**Crystals that contain aluminium compared by band gap and effective electron mass**

The table below gathers 19 crystals that contain aluminium and gives their band gap and effective electron mass, all calculated with r2SCAN in the unnamed plane-wave code.

| crystal | band gap (eV) | electron mass (mₑ) |
|---|---|---|
| AlHO2 (Pa-3) | 6.45 | 0.381 |
| ZrAl2O5 (Cmcm) | 5.34 | 1.451 |
| AlGaSiO5 (Pc) | 4.75 | 0.418 |
| LuAlGa2O6 (Cm) | 3.14 | 0.350 |
| AlGaTeS2 (Cc) | 2.41 | 0.419 |
| YSc3Al4In4N12 (P3m1) | 2.07 | 0.580 |
| NaMgAlSe3 (C2/c) | 1.91 | 0.213 |
| ScAlO3 (cubic perovskite) | 1.82 | 0.644 |
| Sc2Al2Ga2InN7 (Imm2) | 1.81 | 0.592 |
| Sc3Al3GaIn4BN12 (P3) | 1.69 | 0.216 |
| Sc3Al3In5BN12 (P31m) | 1.38 | 0.202 |
| AlAuSeS (I2_12_12_1) | 1.29 | 0.214 |
| Zn2AlAuTe4 (I-42m) | 1.24 | 0.098 |
| AlGaIn4P6 (P3m1) | 1.08 | 0.142 |
| AlGa2In3N6 (Cm) | 1.06 | 0.126 |
| AlIn5AsP5 (P3m1) | 0.94 | 0.085 |
| Li2Al3AgTe6 (P31m) | 0.74 | 0.317 |
| AlGaSbAs (Cm) | 0.67 | 0.068 |
| Sr4Al3GaSi4H4 (P3m1) | 0.65 | 0.262 |

At one end of the range stands ZrAl2O5, whose effective electron mass of 1.451 mₑ is the largest here. At the other end is AlGaSbAs, with 0.068 mₑ. In most cases, the crystals with the larger band gap are also the ones with the larger effective electron mass.

The comparison between Zn2AlAuTe4 and Sr4Al3GaSi4H4 breaks the pattern. The band gap is 1.24 eV for Zn2AlAuTe4 and 0.65 eV for Sr4Al3GaSi4H4, but the effective electron mass of Zn2AlAuTe4, 0.098 mₑ, is smaller than the 0.262 mₑ found for Sr4Al3GaSi4H4. The 5 crystals in the table that contain oxygen have a mean effective electron mass of 0.649 mₑ, compared with 0.252 mₑ for the rest.